Calculated values of effective electron mass and mean nearest-neighbour distance for crystals that contain sulfur

Calculations with r2SCAN in the unnamed plane-wave code gave the effective electron mass and mean nearest-neighbour distance of 15 crystals that contain sulfur, which are listed in the table.

```
crystal             electron mass (mₑ)  mean nearest-neighbour distance (Å)
Li2SO4 (Fddd)                    0.612                                1.627
Si4Se7S (C2)                     0.512                                2.253
Al2CuAsS2 (I-4m2)                0.327                                2.326
Zn2SeS (P3m1)                    0.167                                2.372
Zn3Ga3Sb2AsS3 (Cm)               0.149                                2.413
ZnCdGeS4 (Imma)                  0.176                                2.431
Zn2Cd2SeS3 (R3m)                 0.157                                2.434
LiMg2InS4 (I-42m)                0.338                                2.452
Zn4Cd2Te2SeS3 (Cm)               0.142                                2.453
In2Cu2Te3S (C2)                  0.060                                2.469
Sn4Se7S (C2)                     0.281                                2.515
MgHg4S5 (I-4m2)                  0.064                                2.532
MgCd5Se3S3 (P3m1)                0.144                                2.561
Cd3Hg2SeS4 (I-4m2)               0.074                                2.565
Cd6Te3Se2S (Cm)                  0.100                                2.669
```

The effective electron mass was largest for Li2SO4, with 0.612 mₑ, and smallest for In2Cu2Te3S, with 0.060 mₑ. The effective electron mass mostly fell as the mean nearest-neighbour distance rose across the table. An exception appeared between LiMg2InS4 and Zn2SeS. The mean nearest-neighbour distance was 2.452 Å for LiMg2InS4 and 2.372 Å for Zn2SeS, but the effective electron mass was 0.338 mₑ and 0.167 mₑ, so the effective electron mass of LiMg2InS4 was larger. The mean nearest-neighbour distance hardly differed between LiMg2InS4 (2.452 Å) and In2Cu2Te3S (2.469 Å), while the effective electron mass did: 0.338 mₑ against 0.060 mₑ.